## Calculated distance to the site's neighbours, substitution energy and change in volume per atom of lead-doped crystals

For 7 lead-doped crystals we calculated the distance to the site's neighbours, substitution energy and change in volume per atom with LDA, using Quantum ESPRESSO 7.5. The results are collected in the table below.

```
crystal    crystal structure                                                              defect  mean distance to neighbours (Å)  substitution energy (eV)  change in volume (%)
GaIn2AsP2               P3m1                                          Pb-doped, cell of 24 atoms                            2.699                      1.53                   3.6
GaCuSe2                I-42d                                          Pb-doped, cell of 32 atoms                            2.736                      1.51                   2.9
GaAl3As4                 R3m                                          Pb-doped, cell of 32 atoms                            2.691                      2.09                   2.5
GaInN2                  P3m1                                          Pb-doped, cell of 36 atoms                            2.180                      2.30                   1.2
ScAlN2                  R-3m  Pb-doped, +2% biaxial strain in the (0001) plane, cell of 32 atoms                            2.266                      8.05                   1.2
Ta3Nb2                  C2/m                                          Pb-doped, cell of 25 atoms                            2.926                      0.41                   1.2
YScN2                   P3m1                                          Pb-doped, cell of 36 atoms                            2.437                      6.12                   0.4
```

Broadly speaking, the substitution energy and the distance to the site's neighbours move in opposite directions: where the former is higher, the latter is usually smaller. The comparison of Pb-doped ScAlN2 with Pb-doped GaInN2 runs counter to this trend. Although Pb-doped ScAlN2 has the higher substitution energy of the two (8.05 eV against 2.30 eV), its distance to the site's neighbours is larger (2.266 Å against 2.180 Å). Averaged over the 3 crystals that contain nitrogen, the substitution energy is 5.49 eV. For the other crystals the mean is 1.39 eV. Of the crystals considered, Pb-doped ScAlN2 has the highest substitution energy, at 8.05 eV, whereas Pb-doped Ta3Nb2, at 0.41 eV, has the lowest.

The energies given are for neutral defects, with the pure elements serving as the source and sink of atoms.